We ran LDA in VASP on 15 crystals that contain chromium. What came out is the densities of states near the Fermi level you see in the table. One thing to know: the crystal structures came from an earlier relaxation with PBEsol. One column doesn't come from the calculations: the mean atomic mass. You get that from the formula.

| crystal | mean atomic mass (u) | DOS within 0.2 eV of the Fermi level (states/eV per atom) |
|---|---|---|
| CrMoB8 (C2/m) | 23.44 | 0.11 |
| VCrB7C (Pm) | 19.06 | 0.12 |
| NbCrB7C (Pm) | 23.26 | 0.13 |
| KCrF3 (cubic perovskite) | 29.62 | 0.19 |
| MnCrB7C (Pm) | 19.46 | 0.32 |
| NbCrN (P4/nmm) | 52.97 | 0.38 |
| ZrTiCrN3 (P3m1) | 38.85 | 0.42 |
| TiNbCrN3 (P3m1) | 39.13 | 0.50 |
| CrCdTe2 (R3m) | 104.90 | 0.50 |
| MnCrSb2 (Pnnm) | 87.61 | 0.66 |
| CrWCN (I-4m2) | 65.46 | 0.68 |
| CrWN2 (R-3m) | 65.96 | 0.72 |
| MnCrAs2 (Pnnm) | 64.19 | 0.74 |
| CrCoCu (Imm2) | 58.16 | 0.97 |
| CrSi (P2_13) | 40.04 | 1.06 |

For the density of states near the Fermi level, the two ends are CrSi at 1.06 states/eV per atom and CrMoB8 at 0.11 states/eV per atom. Put the density of states near the Fermi level next to the mean atomic mass. Mostly, when one goes up, so does the other. Here's an exception. The density of states near the Fermi level of CrSi, 1.06 states/eV per atom, is higher than the 0.50 states/eV per atom of CrCdTe2. Even so, the mean atomic mass of CrSi is lower: 40.04 u, where CrCdTe2 has 104.90 u. Now group them. Crystals that contain boron: 4 of them, mean density of states near the Fermi level 0.17 states/eV per atom. All the others: mean density of states near the Fermi level 0.62 states/eV per atom.